### Calculated lattice parameter c and volume per atom for crystals of space group R-3m that contain molybdenum

What follows is a table of lattice parameter c and volume per atom for 8 crystals of space group R-3m that contain molybdenum, computed with HSE06 in the unnamed plane-wave code.

| crystal | c (Å) | volume per atom (Å³) |
|---|---|---|
| Nb2Fe3Mo | 11.273 | 13.395 |
| Nb2Co3Mo | 11.530 | 13.409 |
| Nb2CrMo3 | 12.159 | 16.058 |
| Nb2Cr3Mo | 12.437 | 14.395 |
| V3Mo2 | 13.795 | 13.915 |
| Ti3Mo2 | 14.015 | 16.172 |
| Ta3Mo2 | 14.362 | 16.835 |
| Zr3Mo2 | 14.866 | 19.661 |

For Nb2Fe3Mo the lattice parameter c is 11.273 Å, the smallest in the set, whereas Zr3Mo2 reaches 14.866 Å, the largest. Mostly, the crystals with a larger lattice parameter c also show a larger volume per atom.

Compare V3Mo2 with Nb2CrMo3: V3Mo2 has the larger lattice parameter c, 13.795 Å against 12.159 Å, while its volume per atom of 13.915 Å³ is smaller than the 16.058 Å³ of Nb2CrMo3. The 4 crystals that contain niobium have a mean lattice parameter c of 11.850 Å, the others one of 14.259 Å.